**Calculated band gaps for crystals of space group Cmcm that contain oxygen**

The band gaps of 8 crystals of space group Cmcm that contain oxygen, calculated at the PBE level with GPAW, are listed in the table. All calculations were carried out on structures previously relaxed with r2SCAN. Unlike the other quantities, the mean atomic mass is fixed by the chemical formula and requires no calculation. Smaller band gaps than measured are usually obtained with PBE.

<table>
<tr><th>crystal</th><th>band gap (eV)</th><th>mean atomic mass (u)</th></tr>
<tr><td>SrBiIO2</td><td>2.89</td><td>91.1</td></tr>
<tr><td>SnPbO3</td><td>1.93</td><td>74.8</td></tr>
<tr><td>BaSrZrO4</td><td>3.23</td><td>54.3</td></tr>
<tr><td>SrSnO3</td><td>2.48</td><td>50.9</td></tr>
<tr><td>TaFeO4</td><td>0.00</td><td>50.1</td></tr>
<tr><td>K2TeOF4</td><td>4.91</td><td>37.2</td></tr>
<tr><td>VFeO4</td><td>0.00</td><td>28.5</td></tr>
<tr><td>Al2SiO5</td><td>5.83</td><td>20.3</td></tr>
</table>

For the crystals considered here, band gap and mean atomic mass vary largely independently of each other.